## Crystals that contain vanadium: density of states near the Fermi level and net spin moment per atom

Entries: 11 crystals that contain vanadium. For each, density of states near the Fermi level and net spin moment per atom as calculated with PBE (VASP).

```
crystal     structure  DOS within 0.2 eV of the Fermi level (states/eV per atom)  net moment per atom (μB)
VCrO4            Cmmm                                                        0.4                      0.50
HfVO4           I-4m2                                                        0.6                      0.17
ScV2IN2         P-6m2                                                        0.8                      0.10
VF2          fluorite                                                        0.7                      1.00
Ba2VBiO6       P4/mmm                                                        0.2                      0.07
VBiN2F2          Cmmm                                                        0.4                      0.18
VFeNiGe         F-43m                                                        1.1                      0.29
ZrHf2V           Imm2                                                        1.4                      0.43
V3Co2NiSi3       P3m1                                                        0.5                      0.06
VSi2BiS2         P4mm                                                        0.5                      0.16
TaVCN            Pmm2                                                        0.7                      0.03
```

No clear relation between net spin moment per atom and density of states near the Fermi level in this table. The 3 crystals that contain bismuth average 0.4 states/eV per atom in density of states near the Fermi level. The others average 0.8 states/eV per atom.